The table below lists ionisation energy and minimum direct gap for 8 films that contain silicon, all calculated with HSE06@PBE in GPAW. For the structures, we relied on a prior relaxation with PBE.

```
crystal,crystal structure,film,ionisation energy (eV),minimum direct gap (eV)
SiGe2(001),Cmcm,"6.6 Å, H-capped",4.89,1.4
BaSiN2(001),Cmce,7.7 Å,3.80,2.8
Si7Ge(010),Cmm2,"19.0 Å, H-capped",4.69,1.2
Si5Ge(100),Imm2,"3.9 Å, H-capped",5.52,2.9
Si5PbC6(10-10),P31m,14.4 Å,6.38,2.8
SnSiO4(110),C222_1,15.8 Å,9.63,4.4
SiGeN2O(100),P2_1,14.5 Å,7.76,4.4
HfSiC2(10-10),P6_3mc,8.8 Å,4.87,1.5
```

On the whole, the ionisation energy follows the minimum direct gap: a crystal with a larger minimum direct gap usually has a higher ionisation energy. The tendency does not hold for BaSiN2(001) compared with SiGe2(001). Although the minimum direct gap of BaSiN2(001) is larger, at 2.8 eV against 1.4 eV, its ionisation energy of 3.80 eV is lower than the 4.89 eV of SiGe2(001).